Density, Poisson's ratio and elastic constant C13 for crystals of space group P4/mmm that contain sulfur

Below are 8 crystals of space group P4/mmm that contain sulfur with their density, Poisson's ratio and elastic constant C13. All values come from PET-OMat-S calculations run in UPET.

| crystal | density (g/cm³) | Poisson's ratio | C13 (GPa) |
|---|---|---|---|
| ZnPbSeS | 6.685 | 0.287 | 26 |
| Pb2TeS | 7.556 | 0.291 | 15 |
| Hg3SnTe2S2 | 8.111 | 0.354 | 41 |
| Ge2TeS | 5.269 | 0.255 | 9 |
| Ge2SeS | 4.945 | 0.286 | 24 |
| GeSnS2 | 4.678 | 0.274 | 11 |
| LaFeSO2 | 5.613 | 0.306 | 41 |
| Sn2TeS | 5.627 | 0.305 | 12 |

Replacing the element by the next one down its group raises the elastic constant C13 every time: Ge2TeS 9 GPa, Sn2TeS 12 GPa, Pb2TeS 15 GPa. The Poisson's ratio mostly follows the elastic constant C13. A crystal whose elastic constant C13 is higher usually also has a higher Poisson's ratio. The tendency does not hold for ZnPbSeS and Sn2TeS. With an elastic constant C13 of 26 GPa against 12 GPa, ZnPbSeS still has a Poisson's ratio of 0.287, which is lower than the 0.305 of Sn2TeS. The 3 crystals that contain germanium have a mean elastic constant C13 of 15 GPa, the others one of 27 GPa.